Distance to the site's neighbours and change in volume per atom of point defects in crystals that contain zinc

The table below lists the distance to the site's neighbours and change in volume per atom of 10 point defects in crystals that contain zinc, and every value in it was calculated with PBE in the unnamed plane-wave code.

| crystal | crystal structure | defect | mean distance to neighbours (Å) | change in volume (%) |
|---|---|---|---|---|
| Ca3ZnCu2O6 | P2/m | 8.33% N | 1.90 | 0.693 |
| MgZn2O3 | P3m1 | 25% Ga | 2.00 | 2.540 |
| Mg2Zn3O5 | Imm2 | 20% N | 2.04 | 1.080 |
| ZnCdO2 | P3m1 | Sn-doped, cell of 48 atoms | 2.10 | 0.455 |
| Mg2ZnO3 | P-3m1 | P-doped, cell of 54 atoms | 2.36 | 3.922 |
| ZnCr2S4 | spinel | As-doped, cell of 28 atoms | 2.46 | 0.400 |
| NaZnP | P4/nmm | Ga-doped, +3% biaxial strain in the (001) plane, cell of 24 atoms | 2.51 | -0.313 |
| ZnCd3Te2Se2 | P3m1 | Cu-doped, cell of 32 atoms | 2.56 | -1.037 |
| RbZn4As3 | P4/mmm | 12.5% Ga | 2.60 | 1.960 |
| Zn3CdS4 | P3m1 | In-doped, cell of 32 atoms | 2.60 | 1.030 |

Knowing the change in volume per atom of a crystal in this table does not tell us much about its distance to the site's neighbours, since the two show no clear relation here.